**Table of band gap and mean nearest-neighbour distance for crystals of space group Amm2**

Listed below are 10 crystals of space group Amm2 together with their band gap and mean nearest-neighbour distance, as obtained from calculations with BLYP in SIESTA. The column for mean atomic mass requires no calculation, since it is determined by the chemical formula.

```
crystal      band gap (eV)  mean nearest-neighbour distance (Å)  mean atomic mass (u)
PbTiO3                 2.6                               2.0000                 60.61
SrLa4PbO8              3.1                               2.4479                 69.89
Hf3SnO8                2.3                               2.0764                 65.18
Hf3TiO8                2.6                               2.0154                 59.28
W2MoN3                 0.0                               2.2139                 84.28
Ca2ZnPt                0.0                               2.8814                 85.15
ZrHf3O8                4.2                               2.0825                 62.89
TaW3N4                 0.0                               2.2287                 98.56
Ca2HfSnO6              2.5                               2.1279                 47.34
Ta2Ru3MoSi3            0.0                               2.5435                 93.92
```

In general, the mean nearest-neighbour distance is larger where the mean atomic mass is higher. A counterexample is provided by PbTiO3 and Ca2HfSnO6. The former has the higher mean atomic mass, 60.61 u as opposed to 47.34 u, but the smaller mean nearest-neighbour distance, 2.0000 Å as opposed to 2.1279 Å. TaW3N4 and Ca2ZnPt also depart from the tendency. The mean atomic mass of TaW3N4 is higher (98.56 u compared with 85.15 u), but its mean nearest-neighbour distance is smaller, at 2.2287 Å against 2.8814 Å for Ca2ZnPt. The mean nearest-neighbour distance ranges from 2.0000 Å for PbTiO3 to 2.8814 Å for Ca2ZnPt. With a mean atomic mass of 84.28 u, W2MoN3 is nearly matched by Ca2ZnPt (85.15 u) in this respect, yet the mean nearest-neighbour distance differs markedly, being 2.2139 Å for W2MoN3 and 2.8814 Å for Ca2ZnPt. The results say nothing about whether every crystal listed can be produced. Some of them are known only from calculations.